# Calculated mean nearest-neighbour distance and surface energy of films with (100) faces that contain oxygen

These are calculated values, not measured ones: mean nearest-neighbour distance and surface energy for 11 films with (100) faces that contain oxygen, computed with MACE-MPA-0 using MACE 0.3.16.

\begin{tabular}{lrrrr}
\hline
crystal & crystal structure & film & mean nearest-neighbour distance (Å) & surface energy (J/m²) \\
\hline
TiVO4(100) & Pmn2\_1 & 7.3 Å & 1.812 & 1.234 \\
NbVO4(100) & Imm2 & 6.0 Å & 1.866 & 0.457 \\
TaCrO4(100) & Pmn2\_1 & 9.1 Å & 1.874 & 1.220 \\
PtIrO4(100) & Cmmm & 9.7 Å & 1.992 & 0.878 \\
SrCaTi2O6(100) & I-42m & 10.9 Å & 1.994 & 0.843 \\
Sr2HfSnO6(100) & I4/m & 5.8 Å & 2.101 & 1.032 \\
BaCaZr2O6(100) & Imm2 & 8.9 Å & 2.136 & 1.042 \\
BaSrHf2O6(100) & I-42m & 11.6 Å & 2.153 & 1.163 \\
BaY2NiO5(100) & Immm & 5.6 Å & 2.181 & 1.314 \\
Zr2TeSO2(100) & P2\_1 & 11.6 Å & 2.260 & 0.637 \\
Bi2Se2O(100) & P4/nmm & 8.1 Å & 2.511 & 0.241 \\
\hline
\end{tabular}

Sorting by surface energy does not put the mean nearest-neighbour distance in any recognizable order.